Calculated change in volume per atom and substitution energy of point defects in crystals that contain niobium

This table covers 15 point defects in crystals that contain niobium. For each, it gives the change in volume per atom and substitution energy, calculated with PET-OMat-S in UPET 0.3.1.

```
crystal     crystal structure                      defect  change in volume (%)  substitution energy (eV)
NbSi2C3                  P3m1   N-doped, cell of 24 atoms                -1.012                     -1.67
TiNbC2                   R-3m   N-doped, cell of 28 atoms                -0.257                     -1.38
SrNb2PbO6               Fm-3m  Tl-doped, cell of 40 atoms                -0.064                     -0.88
TiNbSi2                  Immm  Zr-doped, cell of 32 atoms                 0.965                     -0.18
HfNbW2C3                  R3m  Ti-doped, cell of 28 atoms                -0.336                     -0.15
Nb3Ir                   Pm-3n  Zr-doped, cell of 32 atoms                 0.573                      0.04
Ta7Nb                   Im-3m  Ti-doped, cell of 32 atoms                -0.200                      0.16
Nb3Au2                 I4/mmm  Mo-doped, cell of 25 atoms                -0.631                      0.17
Ti5Nb                  P6/mmm  Sc-doped, cell of 36 atoms                 0.791                      0.29
Nb2W2CN3                   Pm  Mn-doped, cell of 24 atoms                -0.926                      0.47
Nb6AlGa                  Pm-3  Pb-doped, cell of 32 atoms                 1.464                      1.08
TaNbAl6                P4/mmm   W-doped, cell of 32 atoms                -0.737                      1.09
Nb2AlC                   R-3m   P-doped, cell of 28 atoms                 2.874                      1.21
Nb2C                CdI2 type  Mn-doped, cell of 27 atoms                -1.440                      1.26
Ba3SrNb2O9              P-3m1   K-doped, cell of 30 atoms                -0.872                      3.82
```

For substitution energy, K-doped Ba3SrNb2O9 stands at the top with 3.82 eV. N-doped NbSi2C3 stands at the bottom with -1.67 eV. No clear trend connects the change in volume per atom with the substitution energy in this set. Neutral defects are assumed throughout. Energies refer to the pure elements as the source and sink of atoms.